For 11 films with (11-20) faces we calculated the surface energy, mean nearest-neighbour distance and electron affinity with r2SCAN, using the unnamed code. The results are collected in the table below.

```
crystal,crystal structure,film,surface energy (J/m²),mean nearest-neighbour distance (Å),electron affinity (eV)
ZnCdSeS(11-20),R3m,10.0 Å,0.286,2.43,4.012
AlGaBi2(11-20),P3m1,6.7 Å,0.395,2.74,4.283
CdSe(11-20),NiAs type,10.2 Å,0.414,2.67,4.744
Ga2In3As3P2(11-20),R3m,8.2 Å,0.593,2.47,3.827
InCuO2(11-20),P3m1,3.5 Å,0.598,1.94,4.016
Sc2SeC(11-20),R3m,9.5 Å,0.719,2.21,2.810
CaRu2O6(11-20),P-31m,5.2 Å,0.735,1.87,4.494
NaMoO2(11-20),R-3m,5.6 Å,0.926,2.05,1.963
CuScO2(11-20),P6_3/mmc,4.8 Å,1.305,1.87,1.887
Al3GaO6(11-20),R-3,9.8 Å,1.703,1.80,3.937
Sc2AlInN4(11-20),R-3m,6.3 Å,2.243,2.02,3.266
```

Values of the surface energy range from 0.286 J/m² for ZnCdSeS(11-20) to 2.243 J/m² for Sc2AlInN4(11-20). Broadly speaking, the mean nearest-neighbour distance and the surface energy move in opposite directions: where the former is larger, the latter is usually lower. The comparison of Sc2AlInN4(11-20) with CaRu2O6(11-20) runs counter to this trend. Although Sc2AlInN4(11-20) has the larger mean nearest-neighbour distance of the two (2.02 Å against 1.87 Å), its surface energy is higher (2.243 J/m² against 0.735 J/m²).